## Calculated degree of spin polarisation near the Fermi level, volume per atom, net spin moment per atom and Fermi velocity for crystals of two elements

For 8 crystals of two elements we have calculated the degree of spin polarisation near the Fermi level, volume per atom, net spin moment per atom and Fermi velocity with r2SCAN+rVV10, and the runs were done in VASP. The results are tabulated below.

\begin{tabular}{lrrrr}
\hline
crystal & degree of spin polarisation (\%) & volume per atom (Å³) & net moment per atom (μB) & mean Fermi velocity (×10⁵ m/s) \\
\hline
Mn3Pb (Cu3Au type) & 69.4 & 17.9 & 3.0 & 3.15 \\
CoO (rock salt) & 99.2 & 9.2 & 1.5 & 0.90 \\
FeCl2 (R-3m) & 100.0 & 20.6 & 1.3 & 1.64 \\
MnAl (P4/mmm) & 46.8 & 13.2 & 1.3 & 5.10 \\
TmSb (rock salt) & 86.8 & 29.5 & 0.8 & 1.30 \\
ErTl3 (Cu3Au type) & 77.7 & 26.2 & 0.7 & 2.22 \\
TiCu (CsCl type) & 12.1 & 14.3 & 0.5 & 4.00 \\
CuBr2 (CdI2 type) & 99.6 & 23.3 & 0.3 & 1.71 \\
\hline
\end{tabular}

By and large, the Fermi velocity falls as the degree of spin polarisation near the Fermi level rises. Crystals whose degree of spin polarisation near the Fermi level is higher tend to have a Fermi velocity that is lower. FeCl2 goes against this: its degree of spin polarisation near the Fermi level is higher than that of CoO (100.0 % against 99.2 %), yet its Fermi velocity is higher (1.64 ×10⁵ m/s against 0.90 ×10⁵ m/s). The Fermi velocity is highest for MnAl (5.10 ×10⁵ m/s) and lowest for CoO (0.90 ×10⁵ m/s).